# Crystals that contain sulfur: mean nearest-neighbour distance, minimum direct gap and formation energy

The table lists the mean nearest-neighbour distance, minimum direct gap and formation energy of 8 crystals that contain sulfur, calculated with PBE+D3(BJ) in VASP. The mean atomic mass is not a calculated result but follows from the formula.

```
crystal	mean atomic mass (u)	mean nearest-neighbour distance (Å)	minimum direct gap (eV)	formation energy (eV/atom)
Bi2Sb2Te2SeS3 (Cm)	109.2	2.71	0.537	-0.2847
WS3 (P4/ncc)	70.0	2.20	0.856	-0.3957
In8Se7S (P3m1)	94.0	2.65	0.316	-0.4880
W2Mo2Se5S3 (Pm)	87.6	2.46	1.138	-0.7529
ScBi2SbS6 (R3m)	77.7	2.68	0.761	-0.7988
W2SeS3 (Pmc2_1)	90.5	2.43	1.341	-0.8468
Hf2SnSe3S3 (Cm)	89.9	2.59	0.828	-1.1086
ZrHfSeS5 (Pm)	63.6	2.38	0.955	-1.3283
```

Bi2Sb2Te2SeS3 has the largest mean nearest-neighbour distance in the table (2.71 Å), and WS3 has the smallest (2.20 Å). As a rule, a larger mean nearest-neighbour distance goes with a smaller minimum direct gap in this table. W2Mo2Se5S3 runs against this: its mean nearest-neighbour distance is larger than that of WS3 (2.46 Å against 2.20 Å), but its minimum direct gap is larger (1.138 eV against 0.856 eV). These results do not establish that each crystal can be made, and some of them exist only on paper.